### Calculated volume per atom and density of states near the Fermi level for a set of crystals of space group Pm-3n

Calculations with GPAW at the PBE level supply the volume per atom and density of states near the Fermi level of the 12 crystals of space group Pm-3n assembled in the table.

```
crystal	volume per atom (Å³)	DOS within 0.2 eV of the Fermi level (states/eV per atom)
Cr3Os	12.5	1.37
Nb3Ge	17.1	1.37
MoGe3	16.3	0.56
V3Si	13.1	1.53
Nb3Sn	18.7	1.45
NbGe3	17.3	1.11
V3Ga	13.8	1.80
GaMo3	15.3	0.48
V3Ni	12.8	1.41
Nb3Al	17.5	1.59
Nb3Si	16.7	1.29
Nb3Au	17.9	1.47
```

Within this table, the volume per atom and the density of states near the Fermi level show no clear relation to each other. The volume per atom spans the range from 12.5 Å³ for Cr3Os to 18.7 Å³ for Nb3Sn. A mean volume per atom of 17.5 Å³ is found for the 6 crystals that contain niobium, whereas the others reach an average of 14.0 Å³. Descending a group in the series Nb3Si 16.7 Å³, Nb3Ge 17.1 Å³, Nb3Sn 18.7 Å³, with all other elements fixed, one finds the volume per atom increasing steadily.